## Computed band gap, mean nearest-neighbour distance and density of crystals that contain strontium

The following values are calculated, not measured: band gap, mean nearest-neighbour distance and density for 7 crystals that contain strontium, obtained with PBE+D3(BJ) in CP2K 2026.2. The mean atomic mass requires no calculation beyond the formula itself. Measured band gaps are generally larger than those obtained with PBE+D3(BJ).

```
crystal     structure  band gap (eV)  mean nearest-neighbour distance (Å)  density (g/cm³)  mean atomic mass (u)
Sr4BiSb          Cmcm          0.000                                 3.38             5.03                 113.5
SrHF     half-Heusler          4.579                                 2.52             3.62                  35.9
Sr4H3F5         P-43m          4.806                                 2.52             3.76                  37.4
SrF2         fluorite          6.791                                 2.53             4.16                  41.9
Sr2Bi          I4/mmm          0.000                                 3.42             5.53                 128.1
SrCa2F6          Immm          7.034                                 2.39             3.55                  31.3
Sr2TeSe        P4/mmm          2.059                                 3.22             4.74                  95.5
```

At the upper end of the mean nearest-neighbour distance values is Sr2Bi with 3.42 Å. At the lower end is SrCa2F6 with 2.39 Å. The mean atomic mass and the mean nearest-neighbour distance broadly rise together. Crystals with a higher mean atomic mass mostly also have a larger mean nearest-neighbour distance.